## Crystals that contain lanthanum and their calculated band gaps

Listed below are the calculated band gaps of 9 crystals that contain lanthanum. The calculations were done with PBE0@PBE in GPAW 26.7.0. All structures were taken from an earlier relaxation with PBEsol. The mean atomic mass in the table is not a result of the calculations. It follows directly from the chemical formula.

```
crystal	mean atomic mass (u)	band gap (eV)
LaIn2SbO6 (P-3m1)	58.63	2.4
KLaZnH6 (P3m1)	27.72	3.6
La3AlO6 (P3m1)	53.97	4.7
BaLaBiCl8 (C2)	69.89	5.2
NaLaZr2O6 (Fm-3m)	44.03	5.4
NaLaZr2O6 (Cm)	44.03	6.1
KLaHf2O6 (Amm2)	63.10	6.2
LaYHf2O7 (Imma)	63.34	6.2
LaYGa2O6 (R32)	46.33	6.3
```

No clear trend links the band gap to the mean atomic mass in this table. The band gap ranges from 2.4 eV for LaIn2SbO6 to 6.3 eV for LaYGa2O6.